The 11 point defects in crystals that contain carbon in the following table were each treated with PBE in VASP 6.6.1, and the table shows the calculated substitution energy and change in volume per atom.

| crystal | crystal structure | defect | substitution energy (eV) | change in volume (%) |
|---|---|---|---|---|
| TiTa2C3 | C2/m | Ge-doped, −0.75% biaxial strain in the (11-20) plane, cell of 24 atoms | 4.83 | 3.0 |
| Si3GeC4 | P3m1 | As-doped, cell of 32 atoms | 3.65 | 4.8 |
| Si2SnC3 | Imm2 | P-doped, cell of 30 atoms | 1.55 | 3.5 |
| TiSiC2 | P6_3mc | P-doped, cell of 32 atoms | 1.48 | 3.4 |
| SiSnC | P3m1 | Sb-doped, cell of 24 atoms | 1.31 | 0.4 |
| Si6GeC5 | Cm | N-doped, cell of 24 atoms | 0.09 | -0.5 |
| NbW2CN2 | P3m1 | Ta-doped, cell of 24 atoms | 0.06 | 0.0 |
| Si4GeC | Cm | B-doped, cell of 36 atoms | -0.59 | 0.7 |
| NbMoCN | P3m1 | O-doped, cell of 32 atoms | -1.15 | 0.5 |
| WSiC2 | R3m | N-doped, cell of 28 atoms | -1.48 | -0.7 |
| Ta4WC5 | R-3m | O-doped, cell of 40 atoms | -1.91 | 0.2 |

The largest change in volume per atom here is that of As-doped Si3GeC4, 4.8 %, and the smallest is found for N-doped WSiC2, -0.7 %. The substitution energy and the change in volume per atom broadly move together. A crystal with a higher substitution energy will usually have a larger change in volume per atom, though not always.

The trend does not hold everywhere. Compare N-doped Si6GeC5 and O-doped NbMoCN, with a substitution energy of 0.09 eV and -1.15 eV respectively. Although N-doped Si6GeC5 has the higher substitution energy, its change in volume per atom of -0.5 % is smaller than the 0.5 % found for O-doped NbMoCN. The 3 crystals that contain tungsten have a mean change in volume per atom of -0.2 %, compared with 2.0 % for the others.